Here are 18 crystals of space group Pm-3n with their volume per atom and density. These values come from SevenNet-0 calculations run in SevenNet. Only the mean atomic mass is not a result of the calculations, since it is just the formula weight divided by the number of atoms.

\begin{tabular}{lrrr}
\hline
crystal & volume per atom (Å³) & mean atomic mass (u) & density (g/cm³) \\
\hline
Mn3Si & 11.0 & 48 & 7.3 \\
Co3As & 11.5 & 63 & 9.1 \\
Cr3Si & 11.5 & 46 & 6.6 \\
Mn3As & 11.7 & 60 & 8.5 \\
Cr3Ga & 12.1 & 56 & 7.7 \\
Cr3Rh & 12.5 & 65 & 8.6 \\
V3Ni & 12.8 & 53 & 6.9 \\
Pt3O4 & 13.0 & 93 & 11.9 \\
Cu3As & 13.3 & 66 & 8.3 \\
V3Sb & 15.0 & 69 & 7.6 \\
ReMo3 & 15.8 & 119 & 12.4 \\
ReW3 & 16.1 & 184 & 19.0 \\
VGe3 & 16.5 & 67 & 6.8 \\
Nb3Ir & 17.4 & 118 & 11.2 \\
Nb3Ga & 17.5 & 87 & 8.2 \\
Ti3Sb & 17.8 & 66 & 6.2 \\
Ta3Sb & 18.6 & 166 & 14.8 \\
Zr3Hg & 22.1 & 119 & 8.9 \\
\hline
\end{tabular}

On the whole, mean atomic mass and volume per atom rise together here. Where the mean atomic mass is higher, the volume per atom is usually larger as well. For ReMo3 and Ti3Sb, the mean atomic mass is 119 u and 66 u, and the volume per atom is 15.8 Å³ and 17.8 Å³. Here the crystal with the higher mean atomic mass has the smaller volume per atom, against the tendency. In this set, Zr3Hg has the largest volume per atom, 22.1 Å³, and Mn3Si the smallest, 11.0 Å³.